## Results for crystals that contain tin: band gaps

Below are 6 crystals that contain tin with their band gaps, as calculated in Quantum ESPRESSO 7.5 with optB88-vdW. These calculations start from structures that had already been relaxed with r2SCAN+D3(BJ). The mean atomic mass is not a calculated result. It follows directly from the formula.

| crystal | structure | mean atomic mass (u) | band gap (eV) |
|---|---|---|---|
| SnS2 | CdI2 type | 61 | 1.351 |
| CdSnO2 | P4/nmm | 66 | 0.983 |
| HfSnS4 | P-3m1 | 71 | 1.014 |
| SnSeS | P6_3mc | 77 | 0.697 |
| VSn2Se6 | R-3 | 85 | 0.000 |
| SnSe2 | CdI2 type | 92 | 0.572 |

There is a rough trend that the band gap is smaller where the mean atomic mass is higher. HfSnS4 and CdSnO2 do not follow this. The mean atomic mass of HfSnS4 is higher (71 u versus 66 u), but its band gap of 1.014 eV is larger than the 0.983 eV of CdSnO2.